**Crystals that contain nitrogen compared by bulk modulus and static permittivity**

The table lists bulk modulus and static permittivity for 10 crystals that contain nitrogen. All values were calculated with PBEsol in VASP 6.6.1.

```json
[
  {"crystal": "YAlN2", "structure": "R-3m", "bulk modulus (GPa)": 198.37, "static relative permittivity": 34},
  {"crystal": "InAlN2", "structure": "R-3m", "bulk modulus (GPa)": 214.66, "static relative permittivity": 29},
  {"crystal": "YAlGaN3", "structure": "P2_1", "bulk modulus (GPa)": 165.69, "static relative permittivity": 13},
  {"crystal": "AlGaInN3", "structure": "Cm", "bulk modulus (GPa)": 171.25, "static relative permittivity": 11},
  {"crystal": "ZrTiSi2N4O2", "structure": "P1", "bulk modulus (GPa)": 111.22, "static relative permittivity": 10},
  {"crystal": "AlGaB2N4", "structure": "P-42m", "bulk modulus (GPa)": 266.63, "static relative permittivity": 10},
  {"crystal": "Al3InN4", "structure": "Cm", "bulk modulus (GPa)": 181.31, "static relative permittivity": 10},
  {"crystal": "GaAlN2", "structure": "R3m", "bulk modulus (GPa)": 195.37, "static relative permittivity": 9},
  {"crystal": "Si3N4", "structure": "P6_3/m", "bulk modulus (GPa)": 242.99, "static relative permittivity": 8},
  {"crystal": "Na3PN2O6", "structure": "Imm2", "bulk modulus (GPa)": 25.25, "static relative permittivity": 6}
]
```

Compare the two ends. YAlN2 shows the highest static permittivity, 34. Na3PN2O6 shows the lowest static permittivity, 6. Compare static permittivity with bulk modulus. No clear pattern emerges in this table. Split the table in two. The 7 crystals that contain aluminium average 17 in static permittivity, the others 8.